Table: density of states near the Fermi level, outward shift of the neighbours and maximum shift of a host atom, point defects in crystals that contain oxygen

Below are 8 point defects in crystals that contain oxygen with their density of states near the Fermi level, outward shift of the neighbours and maximum shift of a host atom. All values were calculated in CP2K 2026.2 at the PBE level.

```
crystal,crystal structure,defect,DOS within 0.4 eV of the Fermi level (states/eV per atom),mean outward shift of neighbours (Å),max. shift of a host atom (Å)
CaTaO3,cubic perovskite,"O vacancy, cell of 39 atoms",0.20,-0.58,0.58
Sr2CuO3,Immm,"Sr vacancy, cell of 29 atoms",0.15,0.19,0.22
BaMoO3,cubic perovskite,"Mo vacancy, cell of 39 atoms",0.38,0.17,0.17
ReTcO6,P4/mmm,"O vacancy (next to 2 Re), cell of 31 atoms",0.32,0.06,0.16
La2BiO2,I4/mmm,"Bi vacancy, cell of 24 atoms",0.22,-0.03,0.14
CaCuO2,P4/mmm,"Cu vacancy, cell of 31 atoms",0.22,0.12,0.12
SrCaRu2O6,Amm2,"O vacancy (site 2 of 4), cell of 29 atoms",0.71,0.11,0.11
TiIrO4,Cmmm,"O vacancy (next to 2 Ir and 1 Ti), cell of 23 atoms",0.43,-0.03,0.09
```

The Sr vacancy in Sr2CuO3 has the largest outward shift of the neighbours, at 0.19 Å. The O vacancy in CaTaO3 has the smallest, at −0.58 Å. No clear trend links the outward shift of the neighbours to the maximum shift of a host atom here.